Below are 9 films with (11-20) faces with their ionisation energy and minimum direct gap. All values are calculated, with PBE in VASP 6.6.1.

```
crystal	crystal structure	film	ionisation energy (eV)	minimum direct gap (eV)
MgHg4S5(11-20)	R3m	6.3 Å	5.696	1.160
ZnCdTeSe(11-20)	R3m	10.9 Å	5.440	1.301
HgZnTe2(11-20)	P3m1	6.8 Å	5.341	1.432
SrSnSe2(11-20)	R-3m	8.8 Å	4.092	1.570
Ga5As4P(11-20)	R3m	4.0 Å	5.292	1.793
CsRbH2(11-20)	R-3m	6.6 Å	2.957	1.978
NaLaSeO(11-20)	R3m	8.0 Å	4.632	2.350
ZnBeSe2(11-20)	P3m1	7.7 Å	5.922	2.656
YAlO3(11-20)	–	11 Å, O at the surface	6.459	3.998
```

No crystal here has an ionisation energy above that of YAlO3(11-20) (6.459 eV) or below that of CsRbH2(11-20) (2.957 eV). Knowing the minimum direct gap of a crystal in this table tells little about its ionisation energy.